For 6 point defects in crystals that contain carbon, the gap between filled and empty levels and defect formation energy given below were obtained from PBEsol calculations performed in ABINIT.

| crystal | crystal structure | defect | gap between filled and empty levels (eV) | defect formation energy (eV) |
|---|---|---|---|---|
| SiC | P6_3mc | Si vacancy (site 2 of 2), cell of 31 atoms | 0.382 | 6.67 |
| Si3PbC4 | Pmm2 | Cu interstitial, cell of 33 atoms | 0.000 | 4.22 |
| Si4SnC5 | I-4 | Sn-on-Si antisite, cell of 30 atoms | 1.489 | 2.74 |
| Si8Ge3C5 | P-4 | C vacancy (site 4 of 4), cell of 31 atoms | 0.000 | 2.25 |
| TiSiC2 | P3m1 | Ti-on-Si antisite (site 4 of 4), cell of 48 atoms | 0.837 | 0.08 |
| ZrSiC2 | P3m1 | Si-on-Zr antisite (site 3 of 3), cell of 36 atoms | 0.283 | 0.03 |

The gap between filled and empty levels shows no systematic dependence on the defect formation energy among these crystals.

The defects considered carry no charge, and the energies refer to exchange of atoms with the pure elements.